This brief covers 8 crystals that contain tantalum. The volumes per atom in the table come from my PET-OMAD-S+D3(BJ) calculations in UPET. Mean atomic masses come from the chemical formulas and are not part of the computed results.

| crystal | volume per atom (Å³) | mean atomic mass (u) |
|---|---|---|
| ScTaO4 (P-4m2) | 10.17 | 48 |
| Li2TaNbO6 (R3) | 10.23 | 38 |
| TaNbN2 (Imm2) | 10.43 | 75 |
| Ta3N5 (Cmcm) | 12.50 | 77 |
| Ta3NbO10 (Pm) | 13.65 | 57 |
| TaNb3P4 (Cm) | 15.01 | 73 |
| Sr2TaBiO6 (Pmm2) | 16.01 | 66 |
| TaNbO5 (Pmc2_1) | 16.44 | 51 |

Across this table, knowing the volume per atom says little about the mean atomic mass. I note that Li2TaNbO6 and TaNbN2 are close in volume per atom, 10.23 Å³ versus 10.43 Å³, yet far apart in mean atomic mass, 38 u versus 75 u.